Notes on crystals of space group Pmm2: volume per atom and minimum direct gap

Each row is one of 12 crystals of space group Pmm2. The columns hold the volume per atom and minimum direct gap. We calculated them in VASP with rev-vdW-DF2.

```
crystal       volume per atom (Å³)  minimum direct gap (eV)
GaB3PN3                       11.8                    1.618
ScAlSb2O6                     12.8                    1.212
TaInPb2O6                     14.5                    2.712
SiH5CBrN2Cl2                  15.0                    1.267
NbPb2SbO6                     16.3                    1.146
Sr2TaBiO6                     16.8                    2.250
MgGeCS                        16.9                    0.597
Ba2TaBiO6                     17.7                    2.332
NbReW2Se8                     20.7                    0.979
W3MoTe2Se6                    21.9                    0.868
Ge4Se3S                       22.3                    0.691
Sn4TeSeS2                     26.9                    0.398
```

Crystals with a larger volume per atom tend to have a smaller minimum direct gap. Take Ba2TaBiO6 and ScAlSb2O6. The volume per atom of Ba2TaBiO6 is larger, 17.7 Å³ against 12.8 Å³. But its minimum direct gap is larger, 2.332 eV against 1.212 eV. The volume per atom spans a range from 11.8 Å³ for GaB3PN3 to 26.9 Å³ for Sn4TeSeS2.